Here are 17 crystals that contain cadmium with their band gap, mean nearest-neighbour distance and formation energy. These values come from PBE calculations run in ABINIT 10.8.3.

| crystal | structure | band gap (eV) | mean nearest-neighbour distance (Å) | formation energy (eV/atom) |
|---|---|---|---|---|
| HfCdMoO6 | P312 | 2.17 | 1.997 | -2.203 |
| MgZn2CdO4 | Amm2 | 0.79 | 2.010 | -1.565 |
| MgZnCdO3 | Imm2 | 0.81 | 2.038 | -1.646 |
| Ti2CdN2 | P4mm | 0.00 | 2.065 | -0.845 |
| CdCo3N | Pm-3m | 0.00 | 2.082 | 0.047 |
| V3CdN | Pm-3m | 0.00 | 2.175 | -0.381 |
| Mg3CdN | Pm-3m | 0.00 | 2.369 | -0.326 |
| Zn2CdTeS2 | P3m1 | 0.24 | 2.469 | -0.594 |
| CdS | wurtzite | 1.09 | 2.566 | -0.656 |
| CdS | zinc blende | 1.02 | 2.567 | -0.655 |
| CdS | rock salt | 0.24 | 2.748 | -0.520 |
| CdHgTeSe | R3m | 0.00 | 2.750 | -0.359 |
| Cd3SnSe4 | P4/mmm | 0.00 | 2.852 | -0.471 |
| Al2Cd | I4/mmm | 0.00 | 2.891 | 0.111 |
| InCd | CsCl type | 0.00 | 3.230 | 0.049 |
| InCd | Cmmm | 0.00 | 3.230 | 0.027 |
| InCd | R-3m | 0.00 | 3.253 | 0.024 |

In this set, InCd (R-3m) has the largest mean nearest-neighbour distance, 3.253 Å, and HfCdMoO6 the smallest, 1.997 Å. On the whole, formation energy and mean nearest-neighbour distance rise together here. Where the formation energy is higher, the mean nearest-neighbour distance is usually larger as well. Compare CdCo3N with CdS (rock salt). Although CdCo3N has the higher formation energy, 0.047 eV/atom against -0.520 eV/atom, its mean nearest-neighbour distance of 2.082 Å is smaller than that of CdS (rock salt), 2.748 Å. A further case is V3CdN against CdS (zinc blende). With -0.381 eV/atom against -0.655 eV/atom, V3CdN has the higher formation energy, but its mean nearest-neighbour distance is smaller: 2.175 Å against 2.567 Å.